Results for crystals of three elements: minimum direct gaps

For 9 crystals of three elements, the minimum direct gaps were calculated with PBEsol using GPAW 26.7.0 with local orbitals. The results are tabulated below. The mean atomic mass in the table was not a calculated result but followed from the formula.

\begin{tabular}{lrrr}
\hline
crystal & structure & minimum direct gap (eV) & mean atomic mass (u) \\
\hline
ZrCoBi & half-Heusler & 1.6 & 119.7 \\
Cu2HgI4 & P-42m & 0.2 & 119.3 \\
NbCu3Te4 & P-43m & 1.4 & 99.2 \\
HgPb2Cl6 & I4/mmm & 1.8 & 92.0 \\
AlGa3Sb4 & P3m1 & 0.2 & 90.4 \\
CdPbO2 & P2\_1/m & 0.9 & 87.9 \\
HgPb2F6 & I4/mmm & 2.6 & 81.0 \\
NaNbSe2 & P6\_3/mmc & 1.2 & 68.5 \\
InCuCl4 & R-3m & 0.8 & 53.4 \\
\hline
\end{tabular}

No clear relation between the minimum direct gap and the mean atomic mass appeared in this table. For the 3 entries that contain lead, the mean minimum direct gap came to 1.8 eV. For the others it came to 0.9 eV.